This entry records formation energy, density of states near the Fermi level and volume per atom of 9 crystals that contain niobium. The values were calculated with mBEEF, using VASP.

```
crystal            formation energy (eV/atom)  DOS within 0.2 eV of the Fermi level (states/eV per atom)  volume per atom (Å³)
Nb6AlPb (Pm-3)                         -0.099                                                      1.307                17.879
Nb3Al2Mo3 (R32)                        -0.250                                                      0.900                15.901
Nb2P3 (P-6m2)                          -0.684                                                      0.724                16.708
Ta3NbMo4 (P4/mmm)                      -0.186                                                      0.610                16.191
Nb2VC3 (P-3m1)                         -0.513                                                      0.410                10.347
Zr2NbSi2 (P4/mbm)                      -0.846                                                      0.387                17.487
TaNbWC3 (P3m1)                         -0.263                                                      0.384                10.682
Nb4WC2N3 (P-6m2)                       -0.798                                                      0.340                10.708
TiNbAlC (P-3m1)                        -0.690                                                      0.297                14.014
```

A tendency showed between formation energy and density of states near the Fermi level: the two mostly rose together. TaNbWC3 and Nb2P3 did not fit the tendency. TaNbWC3 had the higher formation energy, -0.263 eV/atom against -0.684 eV/atom, and still the lower density of states near the Fermi level, 0.384 states/eV per atom against 0.724 states/eV per atom.

It remains open from these calculations whether all the crystals can be made. Several are only hypothetical.